Calculations with LDA in GPAW 26.7.0 were carried out for 11 crystals of four elements, and the resulting effective electron mass, effective hole mass and band gap are tabulated below. The crystal structures had been relaxed with PBEsol before these calculations were made. It should be kept in mind that the mean atomic mass depends only on the formula and is not a computed result.

```
crystal     structure  electron mass (mₑ)  hole mass (mₑ)  band gap (eV)  mean atomic mass (u)
Al2In3As4P         Cm               0.040             0.1           0.43                    73
MgCd5TeSe5         Cm               0.060             0.2           0.45                    92
Al4SbAs2P        Pmm2               0.255             0.4           0.62                    51
Si2GePbO8        C2/m               0.262             1.4           1.30                    39
B3SbAsP            Cm               0.298             0.3           0.64                    43
B4Sb2AsP        I-42m               0.307             0.2           0.69                    49
HfSiGe2O8        Immm               0.317             1.6           2.25                    40
Al2Ga3InP6      P-4m2               0.343             0.2           1.28                    47
HfSi2SnO8        Immm               0.352             1.5           2.51                    40
SrZrAl2O6       I-42m               1.296             1.0           2.80                    33
SrCaMg2O8         P-1               1.712             1.4           2.89                    25
```

The largest effective hole mass in the table is found for HfSiGe2O8, at 1.6 mₑ, and the smallest effective hole mass for Al2In3As4P, at 0.1 mₑ. On the whole, a larger effective hole mass is accompanied by a larger band gap, though some exceptions occur. The trend does not hold for Al4SbAs2P and Al2Ga3InP6: although Al4SbAs2P has the larger effective hole mass of the two (0.4 mₑ against 0.2 mₑ), its band gap of 0.62 eV is smaller than the 1.28 eV of Al2Ga3InP6. A second departure from the trend is seen for HfSiGe2O8 and SrCaMg2O8. Here the larger effective hole mass is held by HfSiGe2O8, at 1.6 mₑ as opposed to 1.4 mₑ, whereas its band gap of 2.25 eV is smaller than the value of 2.89 eV calculated for SrCaMg2O8. A mean effective hole mass of 1.4 mₑ is obtained for the 5 crystals that contain oxygen, and one of 0.2 mₑ for the rest.